The table lists mean nearest-neighbour distance and surface energy for 14 films that contain lithium, all calculated with SevenNet-0 in SevenNet.

| crystal | crystal structure | film | mean nearest-neighbour distance (Å) | surface energy (J/m²) |
|---|---|---|---|---|
| Li2ClF(110) | P4/mmm | 7.1 Å | 2.16 | -0.1 |
| Li2AgF6(100) | P4_2/mnm | 7.1 Å | 1.95 | 0.3 |
| LiAlS2(11-20) | R3m | 7.5 Å | 2.23 | 0.3 |
| LiCoAs(001) | P4/nmm | 18.2 Å | 2.44 | 0.3 |
| Li4Mg(100) | C2/m | 20.5 Å | 2.85 | 0.4 |
| Li5Mg(10-10) | P-62m | 4.6 Å | 3.05 | 0.4 |
| BaLiBi(11-20) | P-6m2 | 9.7 Å | 3.03 | 0.5 |
| Li2Te(311) | antifluorite | 11.8 Å | 2.67 | 0.5 |
| Li2GaAu(110) | F-43m | 10.9 Å | 2.64 | 0.5 |
| LiLaSb2(100) | P4/nmm | 6.5 Å | 2.90 | 0.8 |
| LiBiO3(11-20) | R-3c | 5.4 Å | 2.00 | 0.9 |
| LiTaO3(11-20) | R3c | 10.3 Å | 1.91 | 1.1 |
| LiFeP(100) | P4/nmm | 5.5 Å | 2.31 | 1.2 |
| LiAlO2(001) | P4_12_12 | 6.3 Å | 1.75 | 1.5 |

The surface energy does not follow the mean nearest-neighbour distance in any clear way across these crystals. Li5Mg(10-10) shows the largest mean nearest-neighbour distance here (3.05 Å), LiAlO2(001) the smallest (1.75 Å).